For 14 crystals of space group Pm that contain germanium, the formation energy, volume per atom and density were calculated with PBEsol in GPAW, and the table gathers the results.

```
crystal	formation energy (eV/atom)	volume per atom (Å³)	density (g/cm³)
HfSi2GeO8	-2.5688	9.442	6.38
NbW2MoSi6Ge2	-0.4183	14.011	8.60
Pd3PtSi2Ge2	-0.5834	15.311	9.70
PdIrSiGe	-0.5747	14.990	11.06
Ni3IrSi3Ge	-0.5422	12.855	8.48
ZrTi3Si2Ge2	-0.7764	15.818	5.72
GePb6C	0.4381	27.457	10.04
CoNiPd2Ge4	-0.3901	14.411	8.94
Si4GeSn2C5	0.2101	13.209	5.05
GeSnPb2Se2S2	-0.4427	25.439	6.75
CoPd3Si2Ge2	-0.5284	14.389	8.36
WMoSi3Ge	-0.4157	13.741	8.80
W2Mo2Si7Ge	-0.4656	13.553	8.46
Ge4Te3Se	-0.1317	25.197	6.20
```

No clear link between density and volume per atom emerges from these rows. The rule behind density is simple: divide the mean atomic mass by the volume per atom. Using u and Å³, then multiplying by 1.6605, gives the density in g/cm³. Averaged over the 4 crystals that contain palladium, the density comes to 9.52 g/cm³. For the others it is 7.45 g/cm³. The highest density in the table belongs to PdIrSiGe, at 11.06 g/cm³, and the lowest density to Si4GeSn2C5, at 5.05 g/cm³.